# Crystals that contain oxygen: mean nearest-neighbour distance and density

The mean nearest-neighbour distance and density in this table were calculated for 14 crystals that contain oxygen with PET-MAD-S 1.6. The calculations were run in UPET 0.3.1. Unlike the other columns, the mean atomic mass comes from the formula alone and not from the calculations.

```
crystal    structure  mean nearest-neighbour distance (Å)  mean atomic mass (u)  density (g/cm³)
Y2O3           P-3m1                                 2.27                    45            5.519
Al3GaO6           R3                                 1.87                    25            4.656
TaAlO4         I-4m2                                 1.93                    45            6.612
BaO2          I4/mmm                                 1.88                    56            5.684
LiGeBO4          I-4                                 1.59                    22            3.670
MgZnO2          P3m1                                 1.97                    30            4.285
V2GaO4        spinel                                 1.89                    34            5.562
Nb2Pb2O7       Fd-3m                                 2.09                    65            7.667
Zr3GeO8        I-42m                                 1.95                    40            5.971
LaCoO3          R-3c                                 2.02                    49            7.428
Sc2SiGeO7         Cm                                 1.75                    28            3.816
NaInO2      P6_3/mmc                                 2.13                    42            4.655
TiO2           Fd-3m                                 1.81                    27            1.830
RhWS2O2         Cmmm                                 2.13                    64            7.480
```

- Crystals with a higher density mostly also have a higher mean atomic mass.
- For Zr3GeO8 (density 5.971 g/cm³, mean atomic mass 40 u) and Y2O3 (density 5.519 g/cm³, mean atomic mass 45 u), the tendency fails: the higher density belongs to Zr3GeO8, yet its mean atomic mass is lower.
- Each atom of Y2O3 takes up more room than one of Zr3GeO8 (13.6 Å³ against 11.0 Å³). Because density is mean atomic mass over volume per atom, this explains why Y2O3 is less dense despite its heavier atoms.
- Nb2Pb2O7 shows the highest density in the table (7.667 g/cm³), while the lowest belongs to TiO2 (1.830 g/cm³).